### Films that contain arsenic and their mean nearest-neighbour distance, electron affinity, ionisation energy and minimum direct gap

This table covers 18 films that contain arsenic. For each, it gives the mean nearest-neighbour distance, electron affinity, ionisation energy and minimum direct gap. We calculated them with PBEsol in VASP.

```
crystal	crystal structure	film	mean nearest-neighbour distance (Å)	electron affinity (eV)	ionisation energy (eV)	minimum direct gap (eV)
Al3Sb2As(11-20)	P3m1	4.2 Å	2.52	3.79	5.3	1.7
KMgAs(11-20)	P6_3mc	4.5 Å	2.70	1.97	3.0	1.0
InAs(11-20)	wurtzite	10.7 Å	2.62	4.21	5.0	0.8
Hg2AsI(11-20)	R3m	6.7 Å	2.59	3.94	5.5	1.6
Ga4InSbAs4(11-20)	R3m	6.2 Å	2.49	4.75	4.9	0.4
AlIn2As3(100)	I-4m2	10.5 Å	2.54	4.28	5.0	0.9
Al5As3P2(11-20)	R3m	4.0 Å	2.35	3.83	5.8	2.1
In3As2N(11-20)	P3m1	8.1 Å	2.37	4.49	5.1	0.6
NaBeAs(11-20)	P6_3/mmc	9.6 Å	2.38	3.17	4.6	1.5
AlGaSbAs(11-20)	–	8 Å, Sb at the surface	2.47	4.16	4.6	0.9
ZnSiBiAs(11-20)	R3m	8.3 Å	2.42	4.42	4.6	0.5
Al5SbAs2P2(010)	Imm2	4.0 Å	2.38	3.72	4.9	1.2
GaTlAsP(11-20)	R3m	4.1 Å	2.40	4.02	5.2	1.4
Al2GaSbAs2(11-20)	P3m1	4.1 Å	2.44	3.76	5.3	1.7
Ga4InAs2P3(010)	Cm	7.9 Å	2.37	4.09	5.1	1.2
AlGa2AsP2(010)	Cm	5.9 Å	2.36	5.09	5.4	0.7
Ga3In2As3P2(010)	Imm2	8.1 Å	2.44	4.12	4.9	1.0
Ga2InAs2P(100)	I-4m2	4.0 Å	2.39	3.87	5.0	1.1
```

The smallest electron affinity belongs to KMgAs(11-20) (1.97 eV). The largest belongs to AlGa2AsP2(010) (5.09 eV). Crystals with a larger minimum direct gap mostly have a smaller electron affinity. Hg2AsI(11-20) and KMgAs(11-20) break the pattern. The minimum direct gap is 1.6 eV for Hg2AsI(11-20) and 1.0 eV for KMgAs(11-20). The electron affinity is 3.94 eV for Hg2AsI(11-20) and 1.97 eV for KMgAs(11-20), so that of Hg2AsI(11-20) is larger. Al5As3P2(11-20) likewise goes against the tendency when set beside NaBeAs(11-20). Its minimum direct gap of 2.1 eV exceeds the 1.5 eV of NaBeAs(11-20). However, the electron affinity of Al5As3P2(11-20) is larger: 3.83 eV, against 3.17 eV for NaBeAs(11-20).